Crystals that contain oxygen: net spin moment per atom, formation energy and band gap

The following 8 crystals that contain oxygen were calculated with PBE, using GPAW 26.7.0. For each crystal the table shows the net spin moment per atom, formation energy and band gap.

\begin{tabular}{lrrrr}
\hline
crystal & structure & net moment per atom (μB) & formation energy (eV/atom) & band gap (eV) \\
\hline
ZnCuO2 & Ima2 & 0.093 & -0.85 & 0.00 \\
MgNi2O4 & Fddd & 0.000 & -1.29 & 0.00 \\
Co2WTeO8 & P2 & 0.500 & -1.27 & 0.00 \\
Sr2NbFeO6 & P4/mmm & 0.388 & -2.51 & 0.00 \\
Zn4CoO5 & Immm & 0.301 & -1.11 & 0.00 \\
Ti3NbO8 & C2/m & 0.038 & -2.90 & 0.00 \\
LaCoTeO2 & Pmm2 & 0.523 & -1.61 & 0.00 \\
V2CdGeO6 & R3 & 0.200 & -1.77 & 0.00 \\
\hline
\end{tabular}

The formation energy ranges from -2.90 eV/atom for Ti3NbO8 to -0.85 eV/atom for ZnCuO2. The formation energy and the net spin moment per atom do not appear to be related in any clear way for these crystals. With formation energies of -1.29 eV/atom and -1.27 eV/atom, MgNi2O4 and Co2WTeO8 are hardly different in this respect. Their net spin moments per atom, 0.000 μB and 0.500 μB, are clearly apart.